# Computed work function and density of states near the Fermi level for films that contain aluminium

For 15 films that contain aluminium, the table gives the work function and density of states near the Fermi level, all calculated in CP2K at the PBEsol level. Before these calculations, all structures had been relaxed with PBE.

| crystal | crystal structure | film | work function (eV) | DOS within 0.2 eV of the Fermi level (states/eV per atom) |
|---|---|---|---|---|
| AlRu(110) | CsCl type | 8.5 Å | 5.0 | 0.891 |
| AlNiCu(010) | – | 7 Å, Al at the surface | 4.7 | 0.504 |
| AlRuW(11-20) | P3m1 | 7.1 Å | 4.4 | 0.835 |
| Al6GaIn(100) | – | 13 Å, In at the surface | 4.0 | 0.420 |
| Al3Pt2(0001) | P-3m1 | 5.2 Å | 4.5 | 0.318 |
| Al6CuPt2(10-10) | P-3m1 | 14.3 Å | 4.4 | 0.407 |
| AlNi(110) | CsCl type | 10.2 Å | 5.0 | 0.512 |
| Al2Pt3(111) | – | 12 Å, Al at the surface | 4.7 | 0.651 |
| Al3Ga(100) | – | 13 Å, Ga at the surface | 4.3 | 0.414 |
| Al2Cu(001) | C2/m | 13.5 Å | 4.4 | 0.316 |
| Al2CoRh(110) | P4/mmm | 8.3 Å | 5.0 | 0.539 |
| AlPt(110) | P4/mmm | 6.8 Å | 4.9 | 0.420 |
| Nb2AlC(10-10) | P6_3/mmc | 13.5 Å | 4.1 | 0.538 |
| Al3Ni2(10-10) | P-3m1 | 3.5 Å | 4.4 | 0.695 |
| HfAl(11-20) | WC type | 10.7 Å | 3.3 | 0.595 |

Among these, AlRu(110) has the highest density of states near the Fermi level (0.891 states/eV per atom) and Al2Cu(001) has the lowest density of states near the Fermi level (0.316 states/eV per atom). In this table, the density of states near the Fermi level and the work function don't seem to be related in any clear way. The mean density of states near the Fermi level is 0.409 states/eV per atom across the 3 crystals that contain copper, compared with 0.569 states/eV per atom across the others.